The table below gives the elastic constant C33, density and mean nearest-neighbour distance of 15 crystals of four elements. I calculated all values with LDA in CP2K.

| crystal | structure | C33 (GPa) | density (g/cm³) | mean nearest-neighbour distance (Å) |
|---|---|---|---|---|
| YSc2GaN4 | I4/mmm | 403.70 | 5.5 | 2.160 |
| AlGaInN3 | P3m1 | 380.96 | 5.8 | 1.938 |
| AlInCdO4 | R3m | 304.91 | 6.3 | 1.981 |
| ScZnInO4 | R3m | 243.39 | 5.6 | 2.011 |
| AlIn2AsP2 | I-4m2 | 100.87 | 4.5 | 2.467 |
| ZnHgTeSe | R3m | 96.28 | 7.1 | 2.519 |
| ZnPb2Te2S | P-3m1 | 85.86 | 8.1 | 2.876 |
| CdPbTeSe | R3m | 80.79 | 8.2 | 2.921 |
| Mg2HgSeS2 | P3m1 | 79.66 | 4.5 | 2.483 |
| ZnAlGaSe4 | I-4 | 75.32 | 4.9 | 2.398 |
| ScInGeTe4 | R3m | 58.90 | 6.3 | 2.833 |
| GeBi2Te3S | R3m | 58.07 | 7.5 | 2.913 |
| GeBi2Te2Se2 | R3m | 54.47 | 7.6 | 2.890 |
| ScSb3Te2Se4 | R3m | 51.89 | 6.1 | 2.833 |
| Rb2Ca2SbAs | P4mm | 37.62 | 3.5 | 3.147 |

As a tendency, the elastic constant C33 and the mean nearest-neighbour distance run in opposite directions: the crystals whose elastic constant C33 is higher mostly have a mean nearest-neighbour distance that is smaller. The tendency does not hold for CdPbTeSe and ScSb3Te2Se4. The elastic constant C33 is 80.79 GPa for CdPbTeSe and 51.89 GPa for ScSb3Te2Se4, so it is higher for CdPbTeSe, whereas the mean nearest-neighbour distance of CdPbTeSe (2.921 Å) is larger than that of ScSb3Te2Se4 (2.833 Å). ZnHgTeSe and ZnAlGaSe4 also depart from the tendency. Although the elastic constant C33 of ZnHgTeSe is higher, at 96.28 GPa compared with 75.32 GPa for ZnAlGaSe4, its mean nearest-neighbour distance (2.519 Å) is larger than that of ZnAlGaSe4 (2.398 Å). Of the crystals in the table, 3 contain gallium. Their mean elastic constant C33 is 286.66 GPa, compared with 104.39 GPa for the remaining ones. At 403.70 GPa, the elastic constant C33 of YSc2GaN4 is the highest in the set. The lowest elastic constant C33 belongs to Rb2Ca2SbAs, with 37.62 GPa. LDA generally gives slightly smaller volumes than measured, and hence slightly higher densities.